Maximum atomic spin moments in crystals that contain lanthanum

This table covers 7 crystals that contain lanthanum. It gives their maximum atomic spin moments, calculated with PW91. The program was FLEUR MaX-R8.1. Before these calculations, the structures were relaxed with PBEsol. The mean atomic mass is taken directly from the formula.

| crystal | structure | mean atomic mass (u) | max. spin moment of an atom (μB) |
|---|---|---|---|
| LaScMn2O6 | P-3m1 | 39 | 3.333 |
| LaMn4Al8 | I4/mmm | 44 | 2.155 |
| LaFeO3 | cubic perovskite | 49 | 2.315 |
| LaMg2Ni9 | R-3m | 60 | 0.000 |
| LaMn4Zn8 | I4/mmm | 68 | 2.623 |
| LaMn4Ga8 | I4/mmm | 70 | 2.288 |
| LaMn4In8 | I4/mmm | 98 | 2.789 |

Of all entries, LaScMn2O6 has the largest maximum atomic spin moment: 3.333 μB. At the other end is LaMg2Ni9, with 0.000 μB. In this table the mean atomic mass and the maximum atomic spin moment show no clear relation. One element moves down its group in the series LaMn4Al8 2.155 μB, LaMn4Ga8 2.288 μB, LaMn4In8 2.789 μB. The maximum atomic spin moment increases at every step.